The table lists the distance to the site's neighbours, change in volume per atom and substitution energy of 12 tungsten-doped crystals, calculated with SevenNet-0 in SevenNet 0.13.0.

| crystal | crystal structure | defect | mean distance to neighbours (Å) | change in volume (%) | substitution energy (eV) |
|---|---|---|---|---|---|
| V3Co | Pm-3n | W-doped, cell of 32 atoms | 2.7436 | 1.0 | 0.1 |
| AlRu | CsCl type | W-doped, cell of 32 atoms | 2.6117 | 0.9 | 0.4 |
| V | bcc | W-doped, cell of 32 atoms | 2.6435 | 0.5 | -0.9 |
| ThReB4 | Cmmm | W-doped, cell of 24 atoms | 2.4445 | 0.4 | -0.3 |
| ZrMo2 | cubic Laves | W-doped, cell of 24 atoms | 2.7069 | 0.1 | 0.0 |
| MoSiGe | I4mm | W-doped, cell of 27 atoms | 2.6762 | 0.0 | 0.5 |
| TaMoN2 | P-3m1 | W-doped, cell of 36 atoms | 2.2309 | 0.0 | 0.3 |
| Nb2Cr2CN | P4mm | W-doped, cell of 24 atoms | 2.1870 | -0.1 | 1.3 |
| GaSb | zinc blende | W-doped, cell of 32 atoms | 2.6669 | -0.2 | 3.0 |
| TaNb3C4 | Pm-3m | W-doped, cell of 32 atoms | 2.2500 | -0.4 | 1.9 |
| InCuSe2 | I-42d | W-doped, cell of 40 atoms | 2.4263 | -1.1 | 1.9 |
| PbS | rock salt | W-doped, cell of 32 atoms | 2.5147 | -1.6 | 1.9 |

Substitution energy and change in volume per atom tend to move in opposite directions, a higher substitution energy mostly paired with a smaller change in volume per atom. Against this tendency, W-doped AlRu has a higher substitution energy than W-doped ZrMo2 (0.4 eV against 0.0 eV) and yet a larger change in volume per atom (0.9 % against 0.1 %). The change in volume per atom is largest for W-doped V3Co and smallest for W-doped PbS, at 1.0 % and -1.6 %.

Each defect is neutral, and its energy counts atoms as exchanged with the pure elements.